For 9 crystals that contain nitrogen I ran PBEsol calculations in VASP 6.6.1. The table gives the resulting effective electron masses. Unlike the other columns, the mean atomic mass needs no calculation. The formula gives it.

```json
[
  {"crystal": "Y3AlSi6N8O6 (Cm)", "electron mass (mₑ)": 0.51, "mean atomic mass (u)": 27.9},
  {"crystal": "Sc5GaIn2N8 (Cm)", "electron mass (mₑ)": 0.42, "mean atomic mass (u)": 39.8},
  {"crystal": "Si3Sn3N8 (Cc)", "electron mass (mₑ)": 0.32, "mean atomic mass (u)": 39.5},
  {"crystal": "ScInN2 (Fd-3m)", "electron mass (mₑ)": 0.27, "mean atomic mass (u)": 46.9},
  {"crystal": "Al3Ga2InN6 (Cm)", "electron mass (mₑ)": 0.24, "mean atomic mass (u)": 34.9},
  {"crystal": "Lu4AlGaIn4N10 (Pm)", "electron mass (mₑ)": 0.17, "mean atomic mass (u)": 69.8},
  {"crystal": "ScGaIn2N4 (Cm)", "electron mass (mₑ)": 0.14, "mean atomic mass (u)": 50.0},
  {"crystal": "AlGa2P2N (Cm)", "electron mass (mₑ)": 0.13, "mean atomic mass (u)": 40.4},
  {"crystal": "AlIn3N4 (C2/m)", "electron mass (mₑ)": 0.12, "mean atomic mass (u)": 53.4}
]
```

Crystals with a higher mean atomic mass mostly have a smaller effective electron mass. Compare Sc5GaIn2N8 and Al3Ga2InN6. The mean atomic mass of Sc5GaIn2N8 is higher (39.8 u against 34.9 u), but its effective electron mass, 0.42 mₑ, is larger than that of Al3Ga2InN6, 0.24 mₑ. Compare Sc5GaIn2N8 and AlGa2P2N: mean atomic mass 39.8 u and 40.4 u, nearly equal. Effective electron mass 0.42 mₑ and 0.13 mₑ, clearly apart. The effective electron mass is largest for Y3AlSi6N8O6, with 0.51 mₑ, and smallest for AlIn3N4, with 0.12 mₑ.